We calculate the elastic constant C12 and maximum zone-centre phonon frequency without LO shift of 9 crystals of space group R3m with MACE-MPA-0+D3(BJ), using MACE, and collect the results in the table below.

```
crystal       C12 (GPa)  max. phonon at Γ, no LO shift (cm⁻¹)
ScInN2           106.72                                563.27
Zn2Be3Cd2S7       51.60                                604.87
Zn2Be3Cd2Se7      44.96                                548.50
Zn2Be3Cd2Te7      38.21                                492.41
In5Sb2As3         37.94                                213.13
Ga3B2SbAs4        36.43                                481.48
Sb3AsTe5S         27.51                                218.72
NbAu3Te3Se        22.97                                241.69
AgBiSbI           20.73                                126.99
```

For elastic constant C12, the values run between 20.73 GPa for AgBiSbI and 106.72 GPa for ScInN2. As a rule, where the maximum zone-centre phonon frequency without LO shift is higher, the elastic constant C12 is higher too. The tendency does not hold for NbAu3Te3Se and In5Sb2As3. With 241.69 cm⁻¹ against 213.13 cm⁻¹, NbAu3Te3Se has the higher maximum zone-centre phonon frequency without LO shift, yet its elastic constant C12 (22.97 GPa) is lower than that of In5Sb2As3 (37.94 GPa). Each step down the group in Zn2Be3Cd2S7 51.60 GPa, Zn2Be3Cd2Se7 44.96 GPa, Zn2Be3Cd2Te7 38.21 GPa brings a drop in the elastic constant C12. The 4 crystals that contain antimony have a mean elastic constant C12 of 30.65 GPa, the others one of 52.89 GPa.